**Survey of density, formation energy and mean nearest-neighbour distance in crystals that contain germanium**

For 10 crystals that contain germanium, the density, formation energy and mean nearest-neighbour distance were calculated with LDA in Quantum ESPRESSO 7.5. The results follow.

```
crystal     structure  density (g/cm³)  formation energy (eV/atom)  mean nearest-neighbour distance (Å)
GeSiC2          P-6m2             3.62                       0.601                                1.810
MgGeAsP    I2_12_12_1             3.72                      -0.268                                2.395
GeSe        rock salt             6.02                      -0.239                                2.756
GeC         rock salt             7.02                       1.191                                2.155
Ni4SiGe3       Pmn2_1             8.02                      -0.428                                2.286
SrAuGe3          I4mm             8.10                      -0.478                                2.692
GePbO4         Pmn2_1             8.37                      -1.507                                1.951
Fe2Ge3          P-4c2             8.49                      -0.270                                2.276
WMoSi2Ge2        Amm2             9.63                      -0.301                                2.607
Pt2SiGe        Pmc2_1            13.40                      -0.614                                2.432
```

Where the formation energy is higher, the density is mostly lower. An exception is GeC. With a higher formation energy than MgGeAsP (1.191 eV/atom and -0.268 eV/atom), it has the higher density (7.02 g/cm³ and 3.72 g/cm³).

Fe2Ge3 and Ni4SiGe3 form a further exception. Although Fe2Ge3 has a higher formation energy (-0.270 eV/atom, compared with -0.428 eV/atom for Ni4SiGe3), its density is higher: 8.49 g/cm³, compared with 8.02 g/cm³. The formation energy hardly separates MgGeAsP (-0.268 eV/atom) from Fe2Ge3 (-0.270 eV/atom). Their densities, 3.72 g/cm³ and 8.49 g/cm³, differ distinctly.